### Crystals with the hcp structure, with calculated bulk modulus, c-axis product of resistivity and mean free path, c-axis Drude plasma energy and lattice parameter c

The table lists bulk modulus, c-axis product of resistivity and mean free path, c-axis Drude plasma energy and lattice parameter c for 9 crystals with the hcp structure. All values were calculated with PBEsol in GPAW.

```
crystal  bulk modulus (GPa)  c-axis product of resistivity and mean free path (×10⁻¹⁶ Ω m²)  c-axis Drude plasma energy (eV)  c (Å)
Ru                      346                                                             3.8                              9.6  4.249
Os                      435                                                             4.3                              9.5  4.305
Ir                      379                                                             2.7                             10.7  4.407
Ti                      121                                                             9.8                              4.0  4.591
Ag                      118                                                             8.7                              9.1  4.698
Li                       14                                                             9.4                              6.6  5.020
Mg                       38                                                             8.9                              8.1  5.165
Na                        8                                                            13.9                              6.0  6.189
K                         4                                                            21.4                              4.3  7.532
```

The bulk modulus mostly runs against the lattice parameter c. A larger lattice parameter c tends to mean a lower bulk modulus. An example that breaks the trend is Os, whose lattice parameter c of 4.305 Å is larger than the 4.249 Å of Ru, but whose bulk modulus of 435 GPa is higher than the 346 GPa of Ru.